Crystals of space group P4/mmm compared by density and mean nearest-neighbour distance

For 7 crystals of space group P4/mmm we tabulate the density and mean nearest-neighbour distance. These are computed results, obtained with PBEsol using Quantum ESPRESSO 7.5. Bear in mind that the mean atomic mass is a property of the formula alone and not an output of the calculations.

\begin{tabular}{lrrr}
\hline
crystal & density (g/cm³) & mean nearest-neighbour distance (Å) & mean atomic mass (u) \\
\hline
KLiF2 & 2.351 & 2.450 & 21 \\
YHF2 & 2.683 & 2.142 & 32 \\
CsNaCl2 & 2.753 & 3.242 & 57 \\
SrNiCO2 & 5.458 & 2.050 & 38 \\
TaNbAl6 & 5.803 & 2.703 & 54 \\
VCr & 7.154 & 2.482 & 51 \\
CdHgS2 & 7.808 & 2.717 & 94 \\
\hline
\end{tabular}

There is a tendency, rather than a strict rule, for a higher density to accompany a higher mean atomic mass. The trend does not hold for VCr and CsNaCl2. Although the density of VCr is higher (7.154 g/cm³ against 2.753 g/cm³), its mean atomic mass of 51 u is lower than the 57 u of CsNaCl2. Why is CsNaCl2 less dense than VCr when its atoms are heavier? Because each atom occupies more space, 34.20 Å³ against 11.95 Å³. As density is mean atomic mass over volume per atom, that settles it. The highest density in the table belongs to CdHgS2, at 7.808 g/cm³, and the lowest to KLiF2, at 2.351 g/cm³.